Electron affinity and minimum direct gap for a set of films that contain gallium

This section reports the electron affinity and minimum direct gap of 13 films that contain gallium. The values were computed at the r2SCAN level using the unnamed plane-wave code. The geometries used here come from an earlier relaxation with PBEsol.

| crystal | crystal structure | film | electron affinity (eV) | minimum direct gap (eV) |
|---|---|---|---|---|
| ScGa2InO6(100) | – | 13 Å, Sc at the surface | 3.67 | 3.06 |
| Ga3AlN4(010) | Cm | 7.9 Å | 3.61 | 2.39 |
| AlGa4N5(10-10) | – | 14 Å, Al at the surface | 3.43 | 2.28 |
| GaIn2As3(11-20) | P3m1 | 4.2 Å | 3.52 | 2.04 |
| Ga4InAs5(11-20) | R3m | 4.1 Å | 3.60 | 2.03 |
| Ga2AsP(110) | I-42d | 13.7 Å | 4.25 | 1.52 |
| GaInAsP(010) | Cm | 10.2 Å | 4.13 | 1.44 |
| AlGaIn2As4(010) | Cm | 6.2 Å | 4.67 | 0.85 |
| Ga4InN5(10-10) | – | 14 Å, In at the surface | 4.03 | 0.82 |
| Al2GaInP4(11-20) | R3m | 5.9 Å | 4.95 | 0.79 |
| GaIn3N4(11-20) | R3m | 8.6 Å | 4.66 | 0.71 |
| Al3Ga2Sb5(100) | C2 | 19.4 Å | 4.07 | 0.68 |
| AlGaInAs3(110) | C222_1 | 16.5 Å | 4.32 | 0.54 |

A larger electron affinity usually goes together with a smaller minimum direct gap in this table. The tendency does not hold for AlGaIn2As4(010) and Al3Ga2Sb5(100): AlGaIn2As4(010) has the larger electron affinity, 4.67 eV against 4.07 eV, but a larger minimum direct gap, 0.85 eV against 0.68 eV. The minimum direct gap ranges from 0.54 eV for AlGaInAs3(110) to 3.06 eV for ScGa2InO6(100).